## Density of states near the Fermi level, work function and surface energy of films that contain tantalum

We have now calculated the density of states near the Fermi level, work function and surface energy for 11 films that contain tantalum, using PBEsol in Quantum ESPRESSO 7.5, and the results are collected in the table.

| crystal | crystal structure | film | DOS within 0.2 eV of the Fermi level (states/eV per atom) | work function (eV) | surface energy (J/m²) |
|---|---|---|---|---|---|
| ScTaGe4(110) | F222 | 4.4 Å | 0.62 | 3.95 | 1.280 |
| TaNb2C3(010) | Immm | 6.7 Å | 0.41 | 3.62 | 1.764 |
| Zr2Ta3(0001) | R-3m | 4.9 Å | 1.90 | 3.22 | 2.014 |
| TaNbAl6(010) | C2/m | 5.7 Å | 0.66 | 4.47 | 2.208 |
| TaNb(100) | Cmmm | 4.9 Å | 0.86 | 3.74 | 2.611 |
| TaNbCS(010) | Imm2 | 7.9 Å | 0.60 | 4.60 | 2.646 |
| Ta2AsP(100) | Imm2 | 8.4 Å | 0.55 | 4.80 | 2.739 |
| TiTa2(0001) | P-3m1 | 14.1 Å | 1.67 | 3.93 | 2.959 |
| Ta2Be(101) | I4/mcm | 3.8 Å | 1.04 | 4.21 | 3.027 |
| TaMo4(0001) | R-3m | 13.7 Å | 0.72 | 4.07 | 3.266 |
| ScTaC2(11-20) | R-3m | 6.3 Å | 0.20 | 3.55 | 3.306 |

Put side by side, the density of states near the Fermi level and work function values show no clear pattern. Of the crystals in the table, Zr2Ta3(0001) has the highest density of states near the Fermi level, at 1.90 states/eV per atom, and ScTaC2(11-20) the lowest, at 0.20 states/eV per atom. The mean density of states near the Fermi level is 0.40 states/eV per atom among the 3 crystals that contain carbon and 1.00 states/eV per atom among those that don't.